Results for crystals that contain lanthanum: effective hole mass, transverse speed of sound and shear modulus

Calculations with PBEsol, carried out in the unnamed plane-wave code, provide the effective hole mass, transverse speed of sound and shear modulus of the 12 crystals that contain lanthanum listed below.

| crystal | structure | hole mass (mₑ) | transverse speed of sound (km/s) | shear modulus (GPa) |
|---|---|---|---|---|
| LaInSe3 | Pnma | 0.3 | 1.8 | 20.76 |
| LaSc2S4Cl | P4/mmm | 0.6 | 2.3 | 16.07 |
| Cs3LaLu2S6 | C2/m | 0.6 | 2.2 | 25.94 |
| CaLa2Se4 | I-42d | 0.7 | 2.4 | 35.18 |
| La2HfPbO6 | R-3 | 0.9 | 2.4 | 45.16 |
| LaTaSiGeO8 | I-4m2 | 1.2 | 3.4 | 74.07 |
| LaSbO3 | R3m | 1.3 | 1.7 | 14.07 |
| LaScAl2O6 | P-3m1 | 1.7 | 3.8 | 69.28 |
| LaSc2GaO6 | R3 | 1.8 | 3.6 | 70.14 |
| LaYNb2O8 | C2 | 1.8 | 3.2 | 59.85 |
| LaAl2GaO6 | R3 | 2.1 | 4.0 | 90.35 |
| La4Y2O9 | R3 | 2.5 | 2.5 | 39.59 |

The data indicate that transverse speed of sound and effective hole mass tend to increase together. A higher transverse speed of sound is mostly accompanied by a larger effective hole mass. One exception is LaScAl2O6, compared with La4Y2O9. Although the transverse speed of sound of LaScAl2O6 is higher (3.8 km/s against 2.5 km/s), its effective hole mass (1.7 mₑ) is smaller than that of La4Y2O9 (2.5 mₑ).

Separating the 8 crystals that contain oxygen from the rest gives mean effective hole masses of 1.7 mₑ and 0.5 mₑ, respectively. The largest effective hole mass in the table belongs to La4Y2O9 (2.5 mₑ). The smallest belongs to LaInSe3 (0.3 mₑ).